## Films with (010) faces: calculated surface energy and density of states near the Fermi level

Below are the surface energy and density of states near the Fermi level for 9 films with (010) faces. All values come from PBEsol calculations that I ran in VASP.

| crystal | crystal structure | film | surface energy (J/m²) | DOS within 0.2 eV of the Fermi level (states/eV per atom) |
|---|---|---|---|---|
| Al3Cu2(010) | C2/m | 17.5 Å | 1.25 | 0.34 |
| NiAs(010) | Cmc2_1 | 5.4 Å | 1.19 | 0.50 |
| TiAl(010) | C2/m | 4.4 Å | 1.99 | 0.93 |
| Co3B(010) | Pnma | 9.8 Å | 3.30 | 1.17 |
| FeNiB2(010) | P2_1/m | 6.0 Å | 3.28 | 0.61 |
| Ta2W3(010) | Fmmm | 4.6 Å | 3.16 | 1.27 |
| WMo(010) | Pmm2 | 20.0 Å | 3.32 | 0.64 |
| ZrTiSi2(010) | Pmn2_1 | 6.7 Å | 2.64 | 0.56 |
| ZrHfC2(010) | Pmmn | 7.0 Å | 1.92 | 0.17 |

I see a tendency for the surface energy to follow the density of states near the Fermi level: where the density of states near the Fermi level is higher, the surface energy is mostly higher too. An example against the trend: Ta2W3(010) has a higher density of states near the Fermi level than WMo(010), 1.27 states/eV per atom compared with 0.64 states/eV per atom, and still a lower surface energy, 3.16 J/m² compared with 3.32 J/m². Ta2W3(010) has the highest density of states near the Fermi level in the table, at 1.27 states/eV per atom, and ZrHfC2(010) the lowest density of states near the Fermi level, at 0.17 states/eV per atom.